Below are density, volume per atom and Fermi velocity of 9 crystals of space group F-43m that contain gold, all computed with r2SCAN using the unnamed plane-wave code.

| crystal | density (g/cm³) | volume per atom (Å³) | mean Fermi velocity (×10⁵ m/s) |
|---|---|---|---|
| LiScAuSn | 8.254 | 18.49 | 4.5 |
| Li2GaAu | 7.927 | 14.69 | 10.9 |
| LiZnAuSn | 9.233 | 17.45 | 11.3 |
| InAgAu2 | 13.917 | 18.39 | 13.7 |
| LiInAuSn | 8.885 | 20.44 | 9.2 |
| MnCoAuGe | 10.634 | 14.97 | 5.3 |
| AgAu2Pd | 14.978 | 16.86 | 9.8 |
| LiCdAuSn | 9.408 | 19.20 | 10.8 |
| NiAgAu2 | 14.712 | 15.82 | 5.9 |

The density spans from 7.927 g/cm³ for Li2GaAu to 14.978 g/cm³ for AgAu2Pd. The density and the volume per atom show no clear relation in this table. In g/cm³, the density equals 1.6605 times the mean atomic mass in u over the volume per atom in Å³. Averaged over the 3 crystals that contain silver, the density is 14.536 g/cm³. For the rest it is 9.057 g/cm³.